Table of volumes per atom for crystals of three elements

Calculated here with PET-OMat-S in UPET: volumes per atom of 10 crystals of three elements, one row per crystal. Unlike the other columns, the mean atomic mass was not obtained from the calculations. It follows from the formula.

| crystal | volume per atom (Å³) | mean atomic mass (u) |
|---|---|---|
| Mg2TiB6 (Cmmm) | 9.16 | 18 |
| LaTiO3 (R-3) | 13.81 | 47 |
| SrCrO2 (P4/mmm) | 14.37 | 43 |
| Ti4Si3Ge (Fmmm) | 15.05 | 44 |
| Ti2NiS4 (C2/m) | 16.03 | 40 |
| EuAl9Co2 (P6/mmm) | 17.41 | 43 |
| Ag6SnSb (Pmm2) | 19.63 | 111 |
| MgIn2Si2 (P4mm) | 25.93 | 62 |
| SiGeSn (Cm) | 26.36 | 73 |
| ZnCd2Se3 (Cc) | 27.64 | 88 |

- Range of volume per atom: from 9.16 Å³ for Mg2TiB6 up to 27.64 Å³ for ZnCd2Se3.
- As a rule, though with exceptions, the mean atomic mass is higher in crystals whose volume per atom is larger.
- An exception is Ti2NiS4 against LaTiO3. Its volume per atom is larger (16.03 Å³ against 13.81 Å³), yet its mean atomic mass is lower (40 u against 47 u).
- One more exception: SiGeSn has a larger volume per atom than Ag6SnSb (26.36 Å³ against 19.63 Å³), and yet its mean atomic mass of 73 u is lower than Ag6SnSb's 111 u.
- The 4 crystals that contain titanium have a mean volume per atom of 13.51 Å³, against 21.89 Å³ for the rest.